### Crystals that contain cobalt: Fermi velocity, formation energy and volume per atom

The workflow computed Fermi velocity, formation energy and volume per atom for 10 crystals that contain cobalt. It used PBEsol as the method and the unnamed code as the program. The results are collected in the following table. The chemical formula alone gives the mean atomic mass. It is listed for reference, not as a calculated result.

```
crystal      structure  mean Fermi velocity (×10⁵ m/s)  mean atomic mass (u)  formation energy (eV/atom)  volume per atom (Å³)
Al2Co     antifluorite                           5.674                 37.63                      -0.279                14.673
NbCoSi2         P4/mmm                           2.672                 52.00                      -0.373                12.910
TiCo              R-3m                           3.733                 53.40                      -0.089                13.014
TiCo3       Cu3Au type                           2.267                 56.17                      -0.285                11.146
MnFeCo2           Pmmm                           2.544                 57.16                       0.024                10.146
FeCoNi            Imm2                           2.480                 57.82                       0.015                10.671
CoNiGe2         P4/mmm                           3.768                 65.72                      -0.104                12.200
MnCoNiPd          Pmm2                           2.691                 69.75                       0.041                12.191
CoCu2Ru           P3m1                           3.172                 71.77                       0.166                11.786
TaCo2Ir         P4/mmm                           3.166                122.76                      -0.416                12.688
```

For Al2Co, the Fermi velocity is 5.674 ×10⁵ m/s. No other crystal in the table reaches this value. At the other end, TiCo3 has the lowest Fermi velocity, 2.267 ×10⁵ m/s. Crystals with a higher Fermi velocity mostly have a larger volume per atom as well. CoCu2Ru and NbCoSi2 are an example of an exception. Although the Fermi velocity of CoCu2Ru is higher, at 3.172 ×10⁵ m/s against 2.672 ×10⁵ m/s, its volume per atom is smaller, at 11.786 Å³ against 12.910 Å³.